For 8 crystals of three elements, the band gaps come from calculations with LDA in GPAW. The table collects them. All structures come from an earlier relaxation with PBEsol. The calculations do not give the mean atomic mass. It is derived from the formula of each crystal.

| crystal | band gap (eV) | mean atomic mass (u) |
|---|---|---|
| MgSiO3 (C2/m) | 4.542 | 20 |
| MgBe2N2 (P-3m1) | 4.131 | 14 |
| RbIO3 (R3m) | 2.359 | 52 |
| ZrSn3S8 (R-3m) | 0.407 | 59 |
| MnAuP (P-62m) | 0.000 | 94 |
| MnZnS2 (R3m) | 0.000 | 46 |
| Pd4Si3Ge (P2_1/m) | 0.000 | 73 |
| NbTeO (Cmmm) | 0.000 | 79 |

As a tendency, the band gap is smaller in crystals whose mean atomic mass is higher. Compare ZrSn3S8 with MnZnS2. The mean atomic mass is 59 u for ZrSn3S8 and 46 u for MnZnS2. The band gap is 0.407 eV for ZrSn3S8 and 0.000 eV for MnZnS2, so it is larger for the crystal with the higher mean atomic mass.